# Pair interaction energy and density of states near the Fermi level for point defects in crystals that contain aluminium

Calculations with r2SCAN in VASP gave the pair interaction energy and density of states near the Fermi level shown here. The set covers 11 point defects in crystals that contain aluminium.

| crystal | crystal structure | defect | pair interaction energy, negative for attraction (eV) | DOS within 0.4 eV of the Fermi level (states/eV per atom) |
|---|---|---|---|---|
| Mn3Al10 | P6_3/mmc | far pair of Ga dopants, cell of 26 atoms | 0.01 | 0.40 |
| AlPd | CsCl type | middle pair of Ga dopants, cell of 32 atoms | 0.00 | 0.32 |
| NbAl6W | I4/mmm | far pair of Zn dopants, cell of 32 atoms | 0.19 | 0.23 |
| AlNi | CsCl type | middle pair of Si dopants, cell of 32 atoms | 0.36 | 0.31 |
| Al3Pd2 | P-3m1 | close pair of Au dopants, cell of 30 atoms | 0.10 | 0.21 |
| TiAl2 | I4_1/amd | close pair of Ge dopants, cell of 24 atoms | 0.21 | 0.47 |
| AlRh | CsCl type | far pair of Co dopants, cell of 32 atoms | 0.02 | 0.32 |
| ThAl2 | cubic Laves | middle pair of Zn dopants, cell of 24 atoms | 0.01 | 0.77 |
| Al3Ni2 | P-3m1 | middle pair of Cu dopants, cell of 45 atoms | 0.00 | 0.24 |
| TiAl | P4/mmm | close pair of Ge dopants, cell of 32 atoms | 0.05 | 0.74 |
| ScAl | CsCl type | middle pair of Au dopants, cell of 32 atoms | 0.01 | 0.57 |

In this set, the pair interaction energy does not follow the density of states near the Fermi level.